Below are 13 crystals that contain arsenic with their maximum atomic spin moment and volume per atom. The values were calculated with PBE, using VASP.

```
crystal	structure	max. spin moment of an atom (μB)	volume per atom (Å³)
MnCr11AsP6	Pm	1.6	12.10
Lu2Ni12AsP6	Pm	0.0	12.39
Cr6Fe8Ni8As7	I-42m	3.1	12.63
V2Co9Ni3As7	P-6	2.1	12.74
Li5Co9As7	P-6	0.0	13.35
BaCo9As3P2	P6_3/mmc	0.0	13.81
FeTc2As	I-4	2.0	13.98
VMo2As	I-42m	0.0	15.01
YCo3As3	Ama2	0.0	16.86
FeRhBiAs	P3m1	2.0	18.45
MgFe4As10	R3m	2.4	20.42
CsCaMn4As4	P4/mmm	3.2	22.12
K2GaNiAs2	Cmce	0.0	28.00
```

K2GaNiAs2 has the largest volume per atom in the table (28.00 Å³). The smallest volume per atom belongs to MnCr11AsP6 (12.10 Å³). Across these crystals, the maximum atomic spin moment says little about the volume per atom. Averaged over the 3 crystals that contain phosphorus, the volume per atom is 12.77 Å³, against 17.36 Å³ for the rest.

PBE usually overestimates volumes slightly, and the densities are correspondingly slightly too low.